### Table of maximum gap near the Fermi level and defect formation energy for point defects in crystals that contain niobium

For 9 point defects in crystals that contain niobium, the maximum gap near the Fermi level and defect formation energy were calculated with LDA, using VASP, and are collected in the table below.

| crystal | crystal structure | defect | max. gap near the Fermi level (eV) | defect formation energy (eV) |
|---|---|---|---|---|
| ScNbPb2O6 | Amm2 | Nb interstitial, cell of 31 atoms | 0.3 | 2.979 |
| K2TaNbO6 | P4/mmm | K vacancy, cell of 29 atoms | 1.7 | 4.897 |
| NbBO4 | I4_1/amd | O vacancy, cell of 35 atoms | 1.8 | 5.834 |
| TaNbO5 | Pm | O vacancy (next to 2 Nb), cell of 27 atoms | 2.1 | 5.355 |
| YNbO4 | P2_1 | O vacancy (next to 2 Nb, 4 O and 2 Y), cell of 23 atoms | 2.4 | 5.861 |
| Mg2NbAlO6 | R3 | O vacancy (site 2 of 2), cell of 39 atoms | 2.8 | 7.189 |
| Li2TaNbO6 | R3 | Li interstitial, cell of 41 atoms | 3.2 | −0.875 |
| LiNbO3 | R3c | Li-on-Nb antisite, cell of 40 atoms | 3.3 | 13.505 |
| NaLiNb2O6 | R3 | Na-on-Li antisite, cell of 40 atoms | 4.0 | 0.321 |

The largest maximum gap near the Fermi level belongs to the Na-on-Li antisite in NaLiNb2O6, at 4.0 eV. The smallest maximum gap near the Fermi level belongs to the Nb interstitial in ScNbPb2O6, at 0.3 eV. No clear connection between the defect formation energy and the maximum gap near the Fermi level can be read from this table. A mean maximum gap near the Fermi level of 3.5 eV is found for the 3 crystals that contain lithium, against 1.8 eV for the remaining ones. We consider neutral defects only, and the energies assume that atoms are exchanged with the pure elements.